Calculated formation energies of crystals that contain gold

We calculated the formation energies of 10 crystals that contain gold with PBEsol, using VASP, and collect the results in the table below. The mean atomic mass is determined by the composition and is therefore not an outcome of the calculations.

| crystal | formation energy (eV/atom) | mean atomic mass (u) |
|---|---|---|
| Li2AuAsO4 (P-42m) | -1.3096 | 44 |
| CoAuO2 (R-3m) | -0.8128 | 72 |
| Li4AgAuSb2 (P-4m2) | -0.5074 | 72 |
| CoAuSi2 (Pmn2_1) | -0.2247 | 78 |
| Cs2AuSbBr6 (P4/mmm) | -1.0990 | 106 |
| NbAu3Se4 (P-43m) | -0.3135 | 125 |
| Cd3Ag2Au3Pd4 (P-3m1) | -0.2176 | 131 |
| Cd2AuSn (F-43m) | 0.0524 | 135 |
| La2GaAu4Sb (R-3m) | -0.6737 | 157 |
| Au10SbAs (R32) | 0.0530 | 181 |

Among the crystals considered, Au10SbAs has the highest formation energy (0.0530 eV/atom), whereas Li2AuAsO4 has the lowest formation energy (-1.3096 eV/atom). In general, the mean atomic mass increases with the formation energy, so that a higher formation energy mostly goes along with a higher mean atomic mass. This trend is not without exceptions. CoAuSi2 has a higher formation energy than La2GaAu4Sb (-0.2247 eV/atom against -0.6737 eV/atom), yet its mean atomic mass is lower (78 u against 157 u).